### Computed elastic constant C44, mean nearest-neighbour distance, shear modulus and density for a set of crystals of space group P4/mmm that contain oxygen

This data set lists the elastic constant C44, mean nearest-neighbour distance, shear modulus and density of 11 crystals of space group P4/mmm that contain oxygen, all calculated with PBEsol in VASP 6.6.1.

| crystal | C44 (GPa) | mean nearest-neighbour distance (Å) | shear modulus (GPa) | density (g/cm³) |
|---|---|---|---|---|
| Cs2TaNbO6 | 115.41 | 2.2176 | 123.48 | 7.7 |
| Rb2TaNbO6 | 107.48 | 2.1786 | 127.73 | 6.9 |
| K2TaNbO6 | 97.11 | 2.1571 | 124.43 | 5.9 |
| TiSnPb2O6 | 87.98 | 2.1313 | 90.39 | 8.8 |
| Na2TaNbO6 | 77.76 | 2.1325 | 112.50 | 5.6 |
| Ca2ZrTiO6 | 75.91 | 2.1199 | 96.46 | 4.2 |
| Mg2ZrTiO6 | 54.17 | 2.1014 | 78.43 | 3.8 |
| ZnCdCu2O4 | 48.72 | 2.1831 | 44.42 | 7.3 |
| SrPbO2 | 40.14 | 2.5667 | 49.07 | 7.9 |
| Rb2Hf2O5 | 38.54 | 2.2108 | 45.35 | 7.0 |
| NaCaO2 | 20.81 | 2.3582 | 34.70 | 3.0 |

The elastic constant C44 is highest for Cs2TaNbO6, with 115.41 GPa, and lowest for NaCaO2, with 20.81 GPa. The shear moduli and elastic constants C44 in the table broadly rise together, so that a crystal with a higher shear modulus usually also has a higher elastic constant C44. An example that runs the other way is Rb2TaNbO6, whose shear modulus of 127.73 GPa is higher than the 123.48 GPa of Cs2TaNbO6, while its elastic constant C44, 107.48 GPa, is lower than the 115.41 GPa found for Cs2TaNbO6. The 4 crystals that contain niobium have a mean elastic constant C44 of 99.44 GPa, compared with 52.32 GPa for the rest.